For 10 point defects in crystals that contain palladium we list here the maximum shift of a host atom and outward shift of the neighbours, which were obtained from calculations with PBE, carried out in VASP.

```
crystal      crystal structure                                                                 defect  max. shift of a host atom (Å)  mean outward shift of neighbours (Å)
PdPtGe                      Pm                             Pt vacancy (site 2 of 3), cell of 26 atoms                          0.224                                   0.0
ZnAl4Pd                   I222  Pd vacancy, −1.2% biaxial strain in the (100) plane, cell of 23 atoms                          0.251                                  −0.1
Fe2NiPdSb12                P-1                             Fe vacancy (site 2 of 2), cell of 31 atoms                          0.089                                   0.0
LiPd2Sb                Heusler                                           Li vacancy, cell of 31 atoms                          0.007                                   0.0
Pd2Pt                    P-3m1                                           Pt vacancy, cell of 23 atoms                          0.081                                   0.0
LaPd5                   P6/mmm                             Pd vacancy (6-fold site), cell of 35 atoms                          0.162                                  −0.1
Al3Pd2                   P-3m1                                    Al-on-Pd antisite, cell of 30 atoms                          0.182                                   0.0
HfPd2                   I4/mmm  Pd vacancy, +2.4% biaxial strain in the (001) plane, cell of 26 atoms                          0.140                                   0.0
PdTeSe                    P3m1                                           Pd vacancy, cell of 26 atoms                          0.411                                   0.3
Au3Pd               Cu3Au type                                    Au-on-Pd antisite, cell of 32 atoms                          0.021                                   0.0
```

The maximum shifts of a host atom range from 0.007 Å for the Li vacancy in LiPd2Sb up to 0.411 Å for the Pd vacancy in PdTeSe. As far as this set of crystals is concerned, the outward shift of the neighbours gives no clear indication of the maximum shift of a host atom.